**Computed ionisation energy, electron affinity and band gap for films with (100) faces**

The table lists the ionisation energy, electron affinity and band gap of 11 films with (100) faces, calculated with PBE in SIESTA. Prior to these calculations, all structures were relaxed with PBEsol.

```json
[
  {"crystal": "ZrO2(100)", "crystal structure": "Pca2_1", "film": "10.5 Å", "ionisation energy (eV)": 7.14, "electron affinity (eV)": 3.616, "band gap (eV)": 3.53},
  {"crystal": "TiWO5(100)", "crystal structure": "Pmn2_1", "film": "7.6 Å", "ionisation energy (eV)": 6.70, "electron affinity (eV)": 4.638, "band gap (eV)": 2.06},
  {"crystal": "YNbO4(100)", "crystal structure": "P2_1", "film": "5.1 Å", "ionisation energy (eV)": 6.55, "electron affinity (eV)": 3.769, "band gap (eV)": 2.78},
  {"crystal": "ZnCd2S3(100)", "crystal structure": "C2", "film": "18.0 Å", "ionisation energy (eV)": 6.02, "electron affinity (eV)": 4.128, "band gap (eV)": 1.89},
  {"crystal": "CsCNO(100)", "crystal structure": "Pnma", "film": "3.9 Å", "ionisation energy (eV)": 5.74, "electron affinity (eV)": 0.489, "band gap (eV)": 5.25},
  {"crystal": "BaSrHf2O6(100)", "crystal structure": "I-42m", "film": "8.7 Å", "ionisation energy (eV)": 5.52, "electron affinity (eV)": 1.854, "band gap (eV)": 3.67},
  {"crystal": "GaInS2(100)", "crystal structure": "Pmn2_1", "film": "3.8 Å", "ionisation energy (eV)": 5.45, "electron affinity (eV)": 4.268, "band gap (eV)": 1.18},
  {"crystal": "Mg2SiSnN4(100)", "crystal structure": "I-4", "film": "9.4 Å", "ionisation energy (eV)": 4.92, "electron affinity (eV)": 4.755, "band gap (eV)": 0.16},
  {"crystal": "SiGe(100)", "crystal structure": "Imm2", "film": "7.9 Å, H-capped", "ionisation energy (eV)": 4.58, "electron affinity (eV)": 3.316, "band gap (eV)": 1.27},
  {"crystal": "La4H3N3(100)", "crystal structure": "P2/m", "film": "12.0 Å", "ionisation energy (eV)": 3.63, "electron affinity (eV)": 2.183, "band gap (eV)": 1.44},
  {"crystal": "Rb4PCl(100)", "crystal structure": "Pmn2_1", "film": "10.7 Å", "ionisation energy (eV)": 1.01, "electron affinity (eV)": 0.841, "band gap (eV)": 0.17}
]
```

No crystal in the table exceeds the ionisation energy of ZrO2(100) (7.14 eV), and none falls below that of Rb4PCl(100) (1.01 eV). Band gap and ionisation energy are positively correlated in this set: crystals whose band gap is larger mostly have a higher ionisation energy. This does not apply to every pair. CsCNO(100) has a larger band gap than TiWO5(100) (5.25 eV and 2.06 eV) and nevertheless a lower ionisation energy (5.74 eV and 6.70 eV). The comparison of BaSrHf2O6(100) with YNbO4(100) also departs from the trend. Although the band gap of BaSrHf2O6(100) is larger (3.67 eV compared with 2.78 eV), its ionisation energy of 5.52 eV is lower than the 6.55 eV found for YNbO4(100). Among the entries, 5 crystals contain oxygen. Their mean ionisation energy is 6.33 eV, against 4.27 eV for the rest of the table.